This page collects 9 crystals of space group I-42m together with their mean nearest-neighbour distance and density, which we calculated with SevenNet-0 using SevenNet. Note on the columns: the mean atomic mass follows from the formula alone and does not depend on the calculations.

| crystal | mean nearest-neighbour distance (Å) | mean atomic mass (u) | density (g/cm³) |
|---|---|---|---|
| SrZr2PbO6 | 2.23 | 57.3 | 6.56 |
| SrTiAl2O6 | 1.98 | 28.5 | 4.64 |
| Ga2NiSe4 | 2.38 | 73.4 | 5.09 |
| BaCaTi2O6 | 2.12 | 36.9 | 4.95 |
| SrHfAl2O6 | 1.99 | 41.6 | 6.69 |
| ZrTi3O8 | 1.91 | 30.2 | 4.75 |
| LiGa2CuS4 | 2.32 | 42.3 | 3.60 |
| SrZrAl2O6 | 2.00 | 32.9 | 5.24 |
| LaLuTi2O6 | 2.09 | 50.6 | 7.07 |

- The largest mean nearest-neighbour distance in the table belongs to Ga2NiSe4 (2.38 Å), and the smallest to ZrTi3O8 (1.91 Å).
- Crystals with a larger mean nearest-neighbour distance mostly have a higher mean atomic mass as well, although the trend is not strict.
- SrTiAl2O6 and ZrTi3O8 break the pattern: SrTiAl2O6 has the larger mean nearest-neighbour distance of the two (1.98 Å versus 1.91 Å), and still its mean atomic mass (28.5 u) is lower than that of ZrTi3O8 (30.2 u).

Calculations of this kind do not tell us whether all of these crystals can actually be made, and some of them exist only on paper.